## Defect formation energy and gap between filled and empty levels of point defects in crystals that contain mercury, calculated values

The table lists 8 point defects in crystals that contain mercury. For each, the defect formation energy and gap between filled and empty levels come from PBEsol calculations run in GPAW.

```json
[
  {"crystal": "ZnHg2Te3", "crystal structure": "C2", "defect": "Zn-on-Hg antisite, cell of 24 atoms", "defect formation energy (eV)": -0.158, "gap between filled and empty levels (eV)": 0.332},
  {"crystal": "CdHg3Te3Se", "crystal structure": "Pmm2", "defect": "Cd interstitial, cell of 33 atoms", "defect formation energy (eV)": 1.096, "gap between filled and empty levels (eV)": 0.000},
  {"crystal": "ZnHgS2", "crystal structure": "R3m", "defect": "Hg-on-Zn antisite, cell of 28 atoms", "defect formation energy (eV)": 1.096, "gap between filled and empty levels (eV)": 0.318},
  {"crystal": "Zn2BeHgTe4", "crystal structure": "Pm", "defect": "Te interstitial, cell of 33 atoms", "defect formation energy (eV)": 1.409, "gap between filled and empty levels (eV)": 0.853},
  {"crystal": "HgZnTe2", "crystal structure": "R3m", "defect": "Zn vacancy, +2.4% biaxial strain in the (0001) plane, cell of 27 atoms", "defect formation energy (eV)": 2.027, "gap between filled and empty levels (eV)": 0.000},
  {"crystal": "CdHgSeS", "crystal structure": "Pmm2", "defect": "S-on-Hg antisite, cell of 32 atoms", "defect formation energy (eV)": 2.099, "gap between filled and empty levels (eV)": 0.047},
  {"crystal": "Cd2HgS3", "crystal structure": "P3m1", "defect": "S vacancy (site 4 of 6), cell of 35 atoms", "defect formation energy (eV)": 2.222, "gap between filled and empty levels (eV)": 0.565},
  {"crystal": "ZnHgSeS", "crystal structure": "R3m", "defect": "Hg vacancy, cell of 27 atoms", "defect formation energy (eV)": 2.468, "gap between filled and empty levels (eV)": 0.000}
]
```

Split the table by whether the crystals contain selenium: the 3 that do average 0.016 eV in gap between filled and empty levels, the others 0.414 eV. In this table the defect formation energy and the gap between filled and empty levels show no clear relation.

These are neutral defects. The reference for the exchanged atoms is the pure elements.